Calculated surface energy and mean nearest-neighbour distance for a set of films with (010) faces that contain phosphorus

Below are 11 films with (010) faces that contain phosphorus with their surface energy and mean nearest-neighbour distance. The values were calculated with PET-OMat-S+D3(BJ), using UPET.

| crystal | crystal structure | film | surface energy (J/m²) | mean nearest-neighbour distance (Å) |
|---|---|---|---|---|
| AlInP2(010) | Pmc2_1 | 6.9 Å | 0.815 | 2.42 |
| Al3InSb2P2(010) | Cm | 8.4 Å | 0.788 | 2.45 |
| Al2In3SbP4(010) | Cm | 8.2 Å | 0.776 | 2.46 |
| AlB2AsP2(010) | Imm2 | 3.4 Å | 0.947 | 1.98 |
| GaInAsP(010) | Cm | 4.1 Å | 0.610 | 2.40 |
| TaNbP2(010) | Imm2 | 5.0 Å | 3.362 | 2.46 |
| Ga6As5P(010) | Cm | 6.0 Å | 0.843 | 2.42 |
| AlB3As2P2(010) | Cm | 6.8 Å | 1.229 | 2.03 |
| AlGa3As2P2(010) | Cm | 9.8 Å | 0.946 | 2.37 |
| AlGaInP3(010) | Cm | 8.0 Å | 0.971 | 2.38 |
| Nb2AsP(010) | Pc | 14.5 Å | 2.539 | 2.52 |

The mean nearest-neighbour distance ranges from 1.98 Å for AlB2AsP2(010) to 2.52 Å for Nb2AsP(010). In this table the surface energy and the mean nearest-neighbour distance show no clear relation.